For 6 point defects in crystals that contain copper, the table gives distance to the site's neighbours and substitution energy as calculated with SOGGA in VASP.

```
crystal	crystal structure	defect	mean distance to neighbours (Å)	substitution energy (eV)
InCuSe2	I-42d	Ca-doped, cell of 32 atoms	2.7759	-1.6
CaCuO2	P4/mmm	Ag-doped, cell of 32 atoms	2.5871	6.6
Cu2GeO4	I4_1/amd	Ga-doped, cell of 28 atoms	1.8647	0.4
In2CuAsSe2	I-4m2	Br-doped, cell of 30 atoms	2.7847	0.6
CuScO2	P6_3/mmc	Y-doped, cell of 32 atoms	2.2176	0.3
Cu2ZnSnSe4	I-4	B-doped, cell of 32 atoms	2.1100	1.2
```

The substitution energy ranges from −1.6 eV for Ca-doped InCuSe2 to 6.6 eV for Ag-doped CaCuO2. The distance to the site's neighbours does not follow the substitution energy in any clear way here. For the 3 crystals that contain selenium, the mean substitution energy is 0.1 eV. For the rest it is 2.4 eV.

The defects are neutral, and their energies refer to atoms exchanged with the pure elements.